The table below gives the band gap and mean nearest-neighbour distance for 9 crystals that contain cadmium. All numbers come from PBEsol calculations run in the unnamed code.

```
crystal      structure  band gap (eV)  mean nearest-neighbour distance (Å)
ZnCdSi2As4         I-4          0.833                               2.4049
CdS             P6_3mc          1.030                               2.5218
ZnCdO2            R-3m          0.000                               2.2002
Th4CdCu           I422          0.000                               3.0356
Zn3CdO4             Cm          0.275                               1.9905
MgIn4CdO8        F-43m          1.409                               2.1314
Zn3CdSe2S2        P3m1          1.242                               2.3813
MgCd2Hg3S6          Cm          0.347                               2.4995
MgCd5Te3Se3       P3m1          0.350                               2.6759
```

Among these crystals, the mean nearest-neighbour distance is largest for Th4CdCu, with 3.0356 Å. It is smallest for Zn3CdO4, with 1.9905 Å. The mean nearest-neighbour distance does not show a clear connection to the band gap here. The mean nearest-neighbour distance of CdS (2.5218 Å) is almost equal to that of MgCd2Hg3S6 (2.4995 Å). Yet the band gap differs clearly, with 1.030 eV for CdS and 0.347 eV for MgCd2Hg3S6.